## Computed maximum gap near the Fermi level and outward shift of the neighbours for bismuth vacancies in crystals that contain oxygen

The table lists the maximum gap near the Fermi level and outward shift of the neighbours of 7 bismuth vacancies in crystals that contain oxygen. All values were calculated with r2SCAN in VASP 6.6.1.

```json
[
  {"crystal": "CuBiSeO", "crystal structure": "P4/nmm", "defect": "Bi vacancy, cell of 31 atoms", "max. gap near the Fermi level (eV)": 0.68, "mean outward shift of neighbours (Å)": 0.193},
  {"crystal": "Na3BiO4", "crystal structure": "P2/c", "defect": "Bi vacancy, cell of 31 atoms", "max. gap near the Fermi level (eV)": 0.50, "mean outward shift of neighbours (Å)": 0.224},
  {"crystal": "SrBi2O6", "crystal structure": "P-31m", "defect": "Bi vacancy, cell of 26 atoms", "max. gap near the Fermi level (eV)": 0.89, "mean outward shift of neighbours (Å)": 0.010},
  {"crystal": "Bi2SeO2", "crystal structure": "I4/mmm", "defect": "Bi vacancy, cell of 24 atoms", "max. gap near the Fermi level (eV)": 1.56, "mean outward shift of neighbours (Å)": 0.175},
  {"crystal": "ScAl2BiO6", "crystal structure": "R3", "defect": "Bi vacancy, cell of 39 atoms", "max. gap near the Fermi level (eV)": 3.97, "mean outward shift of neighbours (Å)": 0.082},
  {"crystal": "Al4Bi2O9", "crystal structure": "Pbam", "defect": "Bi vacancy, cell of 29 atoms", "max. gap near the Fermi level (eV)": 3.36, "mean outward shift of neighbours (Å)": 0.244},
  {"crystal": "BiVO4", "crystal structure": "I4_1/a", "defect": "Bi vacancy, cell of 23 atoms", "max. gap near the Fermi level (eV)": 1.48, "mean outward shift of neighbours (Å)": 0.234}
]
```

No clear relation between the maximum gap near the Fermi level and the outward shift of the neighbours is apparent in these data. The outward shift of the neighbours ranges from 0.010 Å for the Bi vacancy in SrBi2O6 to 0.244 Å for the Bi vacancy in Al4Bi2O9.